Gathered in the table are 9 films with (11-20) faces, together with their ionisation energy, minimum direct gap and electron affinity as calculated with VASP using HSEsol. The geometries entering these calculations stem from an earlier relaxation with PBEsol.

```
crystal          crystal structure              film  ionisation energy (eV)  minimum direct gap (eV)  electron affinity (eV)
Ge(11-20)                 P6_3/mmc  10.0 Å, H-capped                    4.91                      1.9                     3.2
ScZnAlO4(11-20)                R3m             6.5 Å                    6.51                      4.2                     2.4
CdHgSeS(11-20)                 R3m             8.5 Å                    6.24                      1.8                     4.4
SnPbTeSe(11-20)                R3m             8.7 Å                    4.90                      1.2                     3.8
KBrO3(11-20)                   R3m            11.8 Å                    7.62                      5.5                     2.1
In3As2P(11-20)                P3m1             4.3 Å                    5.62                      2.3                     3.4
Hg2TeSe(11-20)                 R3m            11.2 Å                    5.54                      0.9                     4.6
TiSiC2(11-20)                 P3m1             6.5 Å                    4.72                      1.7                     3.1
ScTlSe2(11-20)                R-3m             7.8 Å                    5.16                      2.3                     3.3
```

On the whole, the electron affinity and the minimum direct gap move in opposite directions: where the electron affinity is larger, the minimum direct gap is usually smaller. One pair that goes against it is In3As2P(11-20) and TiSiC2(11-20). Although In3As2P(11-20) has the larger electron affinity, 3.4 eV compared with 3.1 eV, its minimum direct gap of 2.3 eV is larger than the 1.7 eV of TiSiC2(11-20).